## Calculated mean nearest-neighbour distance, formation energy and maximum zone-centre phonon frequency without LO shift for crystals that contain indium

This brief covers 16 crystals that contain indium. The mean nearest-neighbour distance, formation energy and maximum zone-centre phonon frequency without LO shift in the table come from my SevenNet-l3i5+D3(BJ) calculations in SevenNet.

```
crystal,mean nearest-neighbour distance (Å),formation energy (eV/atom),"max. phonon at Γ, no LO shift (cm⁻¹)"
Na2InH4IO4 (P4/nmm),1.4455,-1.3409,3526.1
In4GeO8 (C2/m),2.0202,-1.5570,691.0
ZrIn2PbO6 (R32),2.1072,-1.8242,653.4
LuScIn2O6 (I-42m),2.1206,-2.1659,901.4
Sc4InN5 (I4/mmm),2.2309,-1.6516,593.9
Sc5InN6 (P2/m),2.2425,-1.7327,659.1
YSc5In2N8 (R3m),2.2797,-1.5065,671.4
YInN2 (C2/m),2.3141,-0.8831,540.6
Y6ScInN8 (C2/m),2.3805,-1.6384,563.0
Al3In2As5 (C2),2.4970,-0.3322,345.7
In7As3P3N (Imm2),2.5067,-0.0996,384.1
GaIn3Se3S (Cm),2.5413,-0.5243,267.4
Ga2InSb3 (P6_3mc),2.6794,-0.0518,192.9
GaInTe2 (R3m),2.6964,-0.2723,228.0
InTe (R3m),2.8303,-0.2788,190.9
CaIn2Te4 (I-4),2.8658,-0.5868,174.1
```

Crystals with a higher formation energy mostly have a larger mean nearest-neighbour distance as well, though not in every case. Na2InH4IO4 and Sc5InN6 do not fit the tendency. With -1.3409 eV/atom against -1.7327 eV/atom, Na2InH4IO4 has the higher formation energy, while its mean nearest-neighbour distance of 1.4455 Å is smaller than the 2.2425 Å of Sc5InN6.

The formation energy is highest for Ga2InSb3 and lowest for LuScIn2O6, at -0.0518 eV/atom and -2.1659 eV/atom respectively. The crystals that contain scandium, 5 in number, average -1.7390 eV/atom in formation energy, while the rest average -0.7046 eV/atom. I cannot tell from these calculations whether all the crystals listed can be made. Some of them exist only on paper.